## Table of formation energy, maximum zone-centre phonon frequency without LO shift and minimum optical phonon frequency for crystals of space group C222

The table lists 7 crystals of space group C222 together with their formation energy, maximum zone-centre phonon frequency without LO shift and minimum optical phonon frequency, as calculated with PBEsol in VASP.

| crystal | formation energy (eV/atom) | max. phonon at Γ, no LO shift (cm⁻¹) | min. optical phonon at Γ (cm⁻¹) |
|---|---|---|---|
| AlGa2In3Sb6 | −0.0827 | 299.4 | 41.7 |
| Si2SnO6 | −2.3458 | 1165.3 | −84.2 |
| HfSn3O8 | −2.1767 | 762.3 | 99.4 |
| NbMo2Si6 | −0.5987 | 423.8 | 176.8 |
| Ta2NbSi6 | −0.6090 | 407.5 | 113.0 |
| InAlSb2 | 0.0089 | 261.0 | 16.4 |
| Ti2TaGe6 | −0.4599 | 287.2 | 91.6 |

None of the other crystals reaches the formation energy of InAlSb2, which is 0.0089 eV/atom, and none goes below that of Si2SnO6, which is −2.3458 eV/atom. As a rough rule here, the higher the formation energy, the lower the maximum zone-centre phonon frequency without LO shift. The trend does not hold for AlGa2In3Sb6 compared with Ti2TaGe6. With −0.0827 eV/atom against −0.4599 eV/atom, AlGa2In3Sb6 has the higher formation energy, but its maximum zone-centre phonon frequency without LO shift of 299.4 cm⁻¹ is higher than that of Ti2TaGe6, which is 287.2 cm⁻¹. Where the table gives a negative frequency, the frequency is really imaginary, so that structure is not stable in the form shown.